### Calculated mean nearest-neighbour distance, density and formation energy for crystals of space group I4/mcm

The following mean nearest-neighbour distance, density and formation energy of 6 crystals of space group I4/mcm were calculated with the unnamed plane-wave code at the r2SCAN+SOC level. The mean atomic mass is not a calculated result but follows from the formula.

| crystal | mean nearest-neighbour distance (Å) | density (g/cm³) | mean atomic mass (u) | formation energy (eV/atom) |
|---|---|---|---|---|
| Al5Cu | 2.5692 | 3.4 | 33 | -0.020 |
| TaSn2 | 2.8965 | 10.4 | 139 | 0.041 |
| Pd3Ge | 2.5431 | 10.9 | 98 | -0.422 |
| RuSn2 | 2.7898 | 9.6 | 113 | -0.090 |
| Al2Cu | 2.5047 | 4.5 | 39 | -0.164 |
| Al5Pd | 2.6000 | 4.0 | 40 | -0.310 |

- TaSn2 has the largest mean nearest-neighbour distance in the table (2.8965 Å), and Al2Cu has the smallest mean nearest-neighbour distance (2.5047 Å).
- A higher mean atomic mass generally goes with a larger mean nearest-neighbour distance across these crystals.
- Pd3Ge and Al5Cu go against this tendency: Pd3Ge has the higher mean atomic mass (98 u against 33 u), yet its mean nearest-neighbour distance is smaller (2.5431 Å against 2.5692 Å).